## Crystals that contain molybdenum compared by formation energy and mean nearest-neighbour distance

The table lists the formation energy and mean nearest-neighbour distance of 10 crystals that contain molybdenum, calculated with PET-OMat-S in UPET 0.3.1. The mean atomic mass needs no calculation of the crystal. The formula gives it.

\begin{tabular}{lrrrr}
\hline
crystal & structure & formation energy (eV/atom) & mean nearest-neighbour distance (Å) & mean atomic mass (u) \\
\hline
Hf3MoN4 & Cmmm & -1.4398 & 2.23 & 86 \\
Ni3Mo & Pmmn & -0.1033 & 2.52 & 68 \\
WMo2 & Fmmm & -0.0044 & 2.74 & 125 \\
Ir3Mo3SiGe2 & P-6 & -0.1971 & 2.45 & 115 \\
TiTa2Mo3 & P4/mmm & -0.1267 & 2.78 & 116 \\
Ti6TaCu4Mo & I4/mmm & -0.0461 & 2.69 & 68 \\
CoNiMoSi6 & Imm2 & -0.2423 & 2.36 & 42 \\
WMoN2 & Pmma & -0.3801 & 2.18 & 77 \\
Nb3Mo2N5 & C2/m & -0.6556 & 2.15 & 54 \\
FeMoB & Fmmm & -0.1841 & 2.28 & 54 \\
\hline
\end{tabular}

As a tendency, the mean nearest-neighbour distance is larger where the formation energy is higher. An exception: Ti6TaCu4Mo has a higher formation energy than TiTa2Mo3 (-0.0461 eV/atom against -0.1267 eV/atom), and still its mean nearest-neighbour distance of 2.69 Å is smaller than that of TiTa2Mo3, 2.78 Å. At 2.78 Å, the mean nearest-neighbour distance of TiTa2Mo3 is the largest. At 2.15 Å, that of Nb3Mo2N5 is the smallest.